Computed density and volume per atom of crystals of space group Cmmm

I ran PBEsol calculations in VASP 6.6.1 for 18 crystals of space group Cmmm, and the table gives the density and volume per atom that came out of them.

| crystal | density (g/cm³) | volume per atom (Å³) |
|---|---|---|
| YMg2B6 | 3.61 | 10.339 |
| NbGaF8 | 4.00 | 13.071 |
| SrLi2TaNbS7 | 4.23 | 19.626 |
| TiSi | 4.47 | 14.113 |
| Li3TaNb2O9 | 4.85 | 12.140 |
| Ca4TaFeO8 | 5.12 | 12.165 |
| HfTi2NbO8 | 6.11 | 11.211 |
| TeSe3 | 6.33 | 23.915 |
| CaMgHfGe2 | 6.39 | 20.187 |
| MgIn3 | 6.39 | 23.949 |
| Al2NiRu | 7.11 | 12.481 |
| Mn6AlGa | 7.41 | 11.941 |
| Al6CuRu5 | 7.67 | 13.180 |
| Mn3Co2Ni | 8.30 | 11.383 |
| Zr2InCoNi | 8.32 | 16.571 |
| TaBiO4 | 8.91 | 14.101 |
| Hf3MoN4 | 13.01 | 10.972 |
| NbW | 13.99 | 16.424 |

As far as this table goes, the density does not follow the volume per atom in any recognisable way. I obtain the density by dividing the mean atomic mass by the volume per atom. If the mass is in u and the volume in Å³, the factor 1.6605 converts the result to g/cm³.

Of all the crystals here, MgIn3 has the largest volume per atom (23.949 Å³), while YMg2B6 has the smallest (10.339 Å³). The 3 crystals that contain magnesium have a mean volume per atom of 18.158 Å³, the others one of 14.220 Å³.